The following table reports calculated band gaps for 8 crystals that contain arsenic. The calculations were made with SCAN, and VASP was used throughout. All structures used here were first relaxed with PBEsol. Unlike the other columns, the mean atomic mass requires no calculation, being fixed by the formula. Some of these crystals exist only on paper, and calculations of this type do not indicate whether all of them can be produced.

```
crystal      structure  mean atomic mass (u)  band gap (eV)
Al2AsP          Pmn2_1                    40          2.004
Al2SbAs           P3m1                    63          0.750
AlGaIn4As5P         Cm                    80          0.445
GaInSbAs          C2/m                    95          0.000
Al8Sb3AsP4         R3m                    49          0.809
BaPd2As2        I4/mmm                   100          0.000
AgAsO3             R3m                    46          0.300
FeAs2             Pnnm                    69          0.531
```

Averaged over the 4 crystals that contain aluminium, the band gap amounts to 1.002 eV. For the others, the average is 0.208 eV. Taken as a whole, the table shows a smaller band gap for crystals whose mean atomic mass is higher. The tendency does not hold for Al2SbAs and AgAsO3. With a mean atomic mass of 63 u, Al2SbAs lies above AgAsO3 at 46 u, yet the band gap of Al2SbAs is larger, with 0.750 eV against 0.300 eV.